Selected crystals of space group P3m1 and their calculated elastic constant C33 and effective electron mass

Listed below are 13 crystals of space group P3m1 together with their elastic constant C33 and effective electron mass. These quantities were computed with PBEsol, and the calculations were run in VASP.

| crystal | C33 (GPa) | electron mass (mₑ) |
|---|---|---|
| ZnSiCS | 330.9 | 0.361 |
| Ga2BP3 | 239.7 | 0.364 |
| Zn2BeSeS2 | 156.6 | 0.187 |
| Y2AlInN4 | 156.5 | 0.168 |
| Al2GaIn3P6 | 147.6 | 0.130 |
| Zn2TeSe | 110.7 | 0.086 |
| YInN2 | 103.6 | 0.130 |
| MgZn2TeS2 | 103.2 | 0.150 |
| MgZn2CdSe4 | 100.6 | 0.101 |
| YAlO3 | 77.6 | 0.378 |
| MgCdSe2 | 75.6 | 0.121 |
| Ca2SbI | 51.3 | 0.660 |
| Zn2PI | 37.0 | 0.178 |

No evident connection between the effective electron mass and the elastic constant C33 can be discerned in these data. Taken as a group, the 4 crystals that contain selenium reach a mean effective electron mass of 0.124 mₑ. The mean for the rest of the table is 0.280 mₑ. Of all the entries, Ca2SbI shows the largest effective electron mass (0.660 mₑ), while Zn2TeSe shows the smallest effective electron mass (0.086 mₑ).